Molybdenum vacancies compared by maximum shift of a host atom and outward shift of the neighbours

For 14 molybdenum vacancies, the maximum shift of a host atom and outward shift of the neighbours shown below come from calculations with PET-MAD-S 1.6, run in UPET.

| crystal | crystal structure | defect | max. shift of a host atom (Å) | mean outward shift of neighbours (Å) |
|---|---|---|---|---|
| WMo8 | I4/mmm | Mo vacancy (next to 6 Mo and 2 W), cell of 26 atoms | 0.031 | −0.02 |
| NbMoCN | P3m1 | Mo vacancy, cell of 35 atoms | 0.112 | 0.09 |
| W2Mo2Si5Ge3 | Pm | Mo vacancy (next to 5 Ge and 5 Si), cell of 23 atoms | 0.115 | −0.04 |
| IrMoO5 | Amm2 | Mo vacancy, +1.2% biaxial strain in the (001) plane, cell of 27 atoms | 0.349 | 0.16 |
| BaMoO3 | cubic perovskite | Mo vacancy, cell of 34 atoms | 0.222 | 0.22 |
| V2RuMo | Heusler | Mo vacancy, cell of 31 atoms | 0.059 | −0.06 |
| TaMo7N8 | P3m1 | Mo vacancy (site 3 of 3), cell of 31 atoms | 0.172 | 0.02 |
| TiMoN2 | P-6m2 | Mo vacancy, cell of 35 atoms | 0.222 | 0.11 |
| MoSi2 | P6_222 | Mo vacancy, cell of 26 atoms | 0.073 | −0.03 |
| MoB | Cmcm | Mo vacancy, cell of 27 atoms | 0.053 | −0.03 |
| NbMoN2 | P3m1 | Mo vacancy (site 1 of 2), cell of 31 atoms | 0.159 | 0.08 |
| Mo3B2 | P4/mbm | Mo vacancy (6-fold site), cell of 29 atoms | 0.052 | −0.03 |
| NbMo2CN2 | P3m1 | Mo vacancy (next to 6 N), cell of 23 atoms | 0.104 | 0.09 |
| WMo7N8 | Pmm2 | Mo vacancy (site 1 of 5), cell of 31 atoms | 0.166 | 0.03 |

By and large, the larger the maximum shift of a host atom, the larger the outward shift of the neighbours. The Mo vacancy in W2Mo2Si5Ge3 and the Mo vacancy in WMo8 go against this tendency. The Mo vacancy in W2Mo2Si5Ge3 has the larger maximum shift of a host atom (0.115 Å against 0.031 Å), yet its outward shift of the neighbours is smaller than that of the Mo vacancy in WMo8: −0.04 Å compared with −0.02 Å. The Mo vacancy in BaMoO3 tops the list for outward shift of the neighbours with 0.22 Å, while the Mo vacancy in V2RuMo comes last with −0.06 Å.